Notes on maximum shift of a host atom and density of states near the Fermi level of point defects in crystals that contain silicon

I used VASP with r2SCAN to calculate the maximum shift of a host atom and density of states near the Fermi level of the 9 point defects in crystals that contain silicon in this table.

| crystal | crystal structure | defect | max. shift of a host atom (Å) | DOS within 0.4 eV of the Fermi level (states/eV per atom) |
|---|---|---|---|---|
| Ti3MoSi4 | Pm | Ti-on-Mo antisite, cell of 32 atoms | 0.0 | 0.50 |
| Zr3Ti2Si3 | P6_3/mcm | B interstitial, cell of 33 atoms | 0.0 | 0.56 |
| WMoSi3Ge | P4mm | Ge-on-Mo antisite, cell of 24 atoms | 0.1 | 0.28 |
| Ta2W2Si5Ge3 | Pm | Ge vacancy (next to 2 Ge, 3 Si, 2 Ta and 3 W), cell of 23 atoms | 0.1 | 0.36 |
| TiTaMo2Si8 | C222 | H interstitial, cell of 25 atoms | 0.2 | 0.34 |
| TaW3Si8 | P4/mmm | C interstitial, cell of 25 atoms | 0.2 | 0.24 |
| TaAlSiC | R3m | Ta vacancy, cell of 27 atoms | 0.6 | 0.27 |
| Ti2PdIrSi4 | Pm | Si interstitial, cell of 33 atoms | 1.2 | 0.49 |
| Si5C | P-6m2 | C vacancy, cell of 35 atoms | 1.6 | 0.20 |

As a rule in this table, a larger maximum shift of a host atom goes together with a lower density of states near the Fermi level. One pair that does not fit is the Si interstitial in Ti2PdIrSi4 (maximum shift of a host atom 1.2 Å, density of states near the Fermi level 0.49 states/eV per atom) and the Ge-on-Mo antisite in WMoSi3Ge (maximum shift of a host atom 0.1 Å, density of states near the Fermi level 0.28 states/eV per atom). The maximum shift of a host atom of the Si interstitial in Ti2PdIrSi4 is larger, and still its density of states near the Fermi level is higher. Averaged over the 3 crystals that contain molybdenum, the maximum shift of a host atom is 0.1 Å. For the rest it is 0.6 Å.